### Distance to the site's neighbours and change in volume per atom of silicon-doped crystals

The table lists the distance to the site's neighbours and change in volume per atom of 20 silicon-doped crystals. All values were calculated with PBEsol in Quantum ESPRESSO.

```
crystal     crystal structure                                                                defect  mean distance to neighbours (Å)  change in volume (%)
ScN                    I4/mmm     Si-doped, −1% biaxial strain in the (001) plane, cell of 32 atoms                            2.400                 2.164
YSc4GaN6                 P2/m                                            Si-doped, cell of 24 atoms                            2.623                 8.495
B6As                     R-3m                                            Si-doped, cell of 28 atoms                            1.991                -0.047
GaIn2BiP2                P3m1                                            Si-doped, cell of 24 atoms                            2.446                -3.432
Ga3AsN2                  P3m1                                            Si-doped, cell of 24 atoms                            2.283                 4.842
AlGaInN3                 P3m1                                            Si-doped, cell of 24 atoms                            1.824                -0.171
ZnGeN2                    R3m  Si-doped, −0.8% biaxial strain in the (0001) plane, cell of 28 atoms                            2.239                 2.783
RbMgBO3              P6_3/mmc                                            Si-doped, cell of 36 atoms                            1.645                 3.545
Al2Rh            antifluorite                                            Si-doped, cell of 24 atoms                            2.424                -0.753
Al5InN6                  P3m1                                            Si-doped, cell of 48 atoms                            1.805                -0.183
GaIn3N4                    Pm                                            Si-doped, cell of 32 atoms                            1.805                -0.691
Be2AlGaIr4               R-3m                                            Si-doped, cell of 32 atoms                            2.466                -0.460
Sc2Al2InN5               C2/m                                            Si-doped, cell of 30 atoms                            2.442                 6.160
CdSnSbP                   R3m                                            Si-doped, cell of 28 atoms                            2.541                -0.103
In5BP2N4                 P3m1                                            Si-doped, cell of 36 atoms                            1.793                -1.979
AlGa2As2P               I-4m2                                            Si-doped, cell of 30 atoms                            2.379                -0.345
AlGaAsP                  P3m1                                            Si-doped, cell of 36 atoms                            2.398                -0.083
ScAl2GaN4                P3m1                                            Si-doped, cell of 32 atoms                            1.799                -0.387
TiP2O7                   Pa-3                                            Si-doped, cell of 40 atoms                            1.615                 0.947
Cu2AuAsS4               P-42m                                            Si-doped, cell of 32 atoms                            2.171                -1.600
```

The change in volume per atom is largest for Si-doped YSc4GaN6, at 8.495 %, and smallest for Si-doped GaIn2BiP2, at -3.432 %. Between the distance to the site's neighbours and the change in volume per atom, this table shows no clear connection. Of the crystals listed, 4 contain scandium. Their mean change in volume per atom is 4.108 %, while the remaining crystals average 0.142 %. With 2.424 Å and 2.442 Å, Si-doped Al2Rh and Si-doped Sc2Al2InN5 have almost equal distances to the site's neighbours. Their changes in volume per atom, -0.753 % and 6.160 %, are clearly apart.